# Table of shear modulus, volume per atom and Debye temperature for crystals that contain cobalt

In this round I calculated shear modulus, volume per atom and Debye temperature for 9 crystals that contain cobalt using UPET 0.3.1 with PET-OMat-S, and I list the values here.

| crystal | structure | shear modulus (GPa) | volume per atom (Å³) | elastic Debye temperature (K) |
|---|---|---|---|---|
| Fe3Co2Ni6Pd | Pm | 76.88 | 11.45 | 431.8 |
| Ti3NbCo12 | Cmmm | 92.54 | 11.59 | 485.5 |
| Fe2CoPd | I4/mmm | 48.68 | 12.69 | 332.4 |
| Fe2CoNi2Pd3 | Amm2 | 77.00 | 12.92 | 397.6 |
| Co2Ni2PdPt3 | Amm2 | 89.69 | 13.33 | 348.9 |
| CoNi2Mo2Si4 | P3m1 | 52.60 | 14.08 | 401.2 |
| ScHfCo2 | Pm-3m | 60.02 | 15.58 | 341.8 |
| In8CoCuPd2 | P422 | 17.15 | 20.39 | 174.8 |
| In6CoCu2Ag3 | P2/m | 20.76 | 20.99 | 197.1 |

I find the largest volume per atom for In6CoCu2Ag3, at 20.99 Å³, and the smallest volume per atom for Fe3Co2Ni6Pd, at 11.45 Å³. I see a general tendency for a larger volume per atom to go with a lower Debye temperature. The trend fails for CoNi2Mo2Si4 and Fe2CoPd. CoNi2Mo2Si4 leads in volume per atom, 14.08 Å³ to 12.69 Å³, and yet its Debye temperature of 401.2 K is higher than the 332.4 K of Fe2CoPd. Averaged over the 3 crystals that contain iron, the volume per atom is 12.35 Å³. For the rest it is 15.99 Å³.